Here we look at 8 sulfur vacancies. For each one, the table gives the outward shift of the neighbours, maximum shift of a host atom and defect formation energy, calculated with PBE+D3(BJ) using GPAW 26.7.0.

```
crystal    crystal structure                                                               defect  mean outward shift of neighbours (Å)  max. shift of a host atom (Å)  defect formation energy (eV)
Sn2TeS3                 P3m1                            S vacancy (site 2 of 3), cell of 23 atoms                                −0.164                           0.36                         1.297
GaS                 P6_3/mmc  S vacancy, +1% biaxial strain in the (0001) plane, cell of 31 atoms                                −0.182                           0.18                         1.716
HfS2                  P6_3mc                            S vacancy (site 1 of 2), cell of 23 atoms                                 0.061                           0.06                         1.756
Ga4Se3S                 P3m1                                          S vacancy, cell of 31 atoms                                −0.150                           0.15                         3.355
GaInSeS                  R3m                                          S vacancy, cell of 27 atoms                                −0.208                           0.22                         3.366
TaMoSe2S2               P3m1                           S vacancy (next to 3 Ta), cell of 23 atoms                                −0.087                           0.11                         3.408
W4SeS7                  P3m1                            S vacancy (site 1 of 7), cell of 47 atoms                                −0.044                           0.05                         3.566
Al2SeS                 P-6m2                                          S vacancy, cell of 31 atoms                                −0.178                           0.18                         3.940
```

The outward shift of the neighbours runs from −0.208 Å for the S vacancy in GaInSeS up to 0.061 Å for the S vacancy in HfS2. As a general tendency, the maximum shift of a host atom is smaller where the outward shift of the neighbours is larger.

The S vacancy in Sn2TeS3 and the S vacancy in GaS go against this. With −0.164 Å, the S vacancy in Sn2TeS3 has the larger outward shift of the neighbours (for the S vacancy in GaS it is −0.182 Å), but the maximum shift of a host atom of the S vacancy in Sn2TeS3, 0.36 Å, is larger than that of the S vacancy in GaS, 0.18 Å. The 3 crystals that contain gallium have a mean outward shift of the neighbours of −0.180 Å. For the others, the mean is −0.082 Å.

We treat every defect as neutral, with energies given for atoms exchanged with the pure elements.